## Results for cadmium-doped crystals: change in volume per atom and density of states near the Fermi level

Below are calculated values of change in volume per atom and density of states near the Fermi level for 9 cadmium-doped crystals. All calculations used PBEsol in VASP.

```
crystal    crystal structure                                                             defect  change in volume (%)  DOS within 0.4 eV of the Fermi level (states/eV per atom)
Li2CoNiO4               Imma                                         Cd-doped, cell of 32 atoms                   5.3                                                      0.316
Cu3AsS4                P-43m                                         Cd-doped, cell of 32 atoms                   3.1                                                      0.362
MgNiH2                P4/mmm  Cd-doped, +1% biaxial strain in the (001) plane, cell of 32 atoms                   2.0                                                      0.177
Cr2AlC              P6_3/mmc                                         Cd-doped, cell of 32 atoms                   1.5                                                      0.841
Al3Cu                  P-3m1                                         Cd-doped, cell of 36 atoms                   1.1                                                      0.330
NbAl10W                 P312                                         Cd-doped, cell of 48 atoms                   1.0                                                      0.421
YAgAu4                 F-43m                                         Cd-doped, cell of 24 atoms                   0.7                                                      0.468
TiSb2                 I4/mcm                                         Cd-doped, cell of 24 atoms                   0.0                                                      0.551
Ti4Sb3                 I-43d                                         Cd-doped, cell of 28 atoms                  -0.2                                                      0.873
```

As a rule, the change in volume per atom is smaller for the crystals whose density of states near the Fermi level is higher. Cd-doped Cr2AlC departs from the tendency relative to Cd-doped NbAl10W: a higher density of states near the Fermi level (0.841 states/eV per atom against 0.421 states/eV per atom) with a larger change in volume per atom (1.5 % against 1.0 %). The extremes of density of states near the Fermi level are 0.873 states/eV per atom for Cd-doped Ti4Sb3 and 0.177 states/eV per atom for Cd-doped MgNiH2.